# Band gaps for a set of crystals that contain chlorine

This table gives calculated values of the band gaps for 13 crystals that contain chlorine. The calculations used PBE as implemented in FLEUR. The geometries come from an earlier relaxation with PBEsol. The mean atomic mass requires no calculation beyond the formula, so it is not a computed result.

\begin{tabular}{lrrr}
\hline
crystal & structure & band gap (eV) & mean atomic mass (u) \\
\hline
Li2HCl & R-3m & 4.1 & 13 \\
KSr2AsCl2 & P-6m2 & 0.6 & 60 \\
RbCl & P6\_3/mmc & 4.6 & 60 \\
Cs2PtCl6 & Fm-3m & 2.0 & 75 \\
Mg2PCl & P-6m2 & 1.2 & 29 \\
NiCl & rock salt & 0.0 & 47 \\
NaCl & P6\_3/mmc & 4.8 & 29 \\
CsNaICl & P4/mmm & 3.4 & 80 \\
KCdCl3 & cubic perovskite & 1.9 & 52 \\
AuCl & I4\_1/amd & 1.5 & 116 \\
RbCl & CsCl type & 5.1 & 60 \\
In2AuCl3 & P-3m1 & 1.0 & 89 \\
K2PtCl4 & P4/mmm & 1.9 & 59 \\
\hline
\end{tabular}

Among these crystals, the band gap is largest for RbCl (CsCl type) and smallest for NiCl, at 5.1 eV and 0.0 eV respectively. In this table, the mean atomic mass and the band gap show no clear relation to each other. For RbCl (CsCl type) the mean atomic mass is 60 u and for K2PtCl4 it is 59 u, almost the same. Their band gap, at 5.1 eV and 1.9 eV, is clearly different.

Band gaps calculated with PBE are usually smaller than measured ones.